### Calculated density, formation energy and mean nearest-neighbour distance for crystals of space group Immm

This table reports calculated density, formation energy and mean nearest-neighbour distance for 10 crystals of space group Immm. The calculations used PBE in the unnamed plane-wave code. Mean atomic masses were determined from the formulas and are not computed results.

| crystal | density (g/cm³) | formation energy (eV/atom) | mean nearest-neighbour distance (Å) | mean atomic mass (u) |
|---|---|---|---|---|
| IrRu2 | 15.564 | 0.004 | 2.698 | 131.5 |
| Nb3WSi8 | 6.553 | -0.435 | 2.667 | 57.3 |
| YSc2In2N5 | 6.208 | -0.914 | 2.292 | 47.8 |
| Hf2MoN3 | 12.145 | -1.178 | 2.220 | 82.5 |
| Ta3W2C5 | 14.776 | -0.310 | 2.208 | 97.1 |
| TiSn3O8 | 6.080 | -1.940 | 2.022 | 44.3 |
| TiNb2VO8 | 5.072 | -2.631 | 1.999 | 34.4 |
| GeSnO4 | 6.321 | -1.555 | 1.950 | 42.6 |
| TiGe3O8 | 5.445 | -1.920 | 1.909 | 32.8 |
| TiSi3O8 | 4.132 | -2.628 | 1.796 | 21.7 |

The lowest formation energy in the table is that of TiNb2VO8 (-2.631 eV/atom), and the highest formation energy is that of IrRu2 (0.004 eV/atom). A higher formation energy generally goes with a higher density in this set. Nb3WSi8 and Hf2MoN3 depart from this tendency. Nb3WSi8 has the higher formation energy (-0.435 eV/atom against -1.178 eV/atom), yet its density (6.553 g/cm³) is lower than that of Hf2MoN3 (12.145 g/cm³).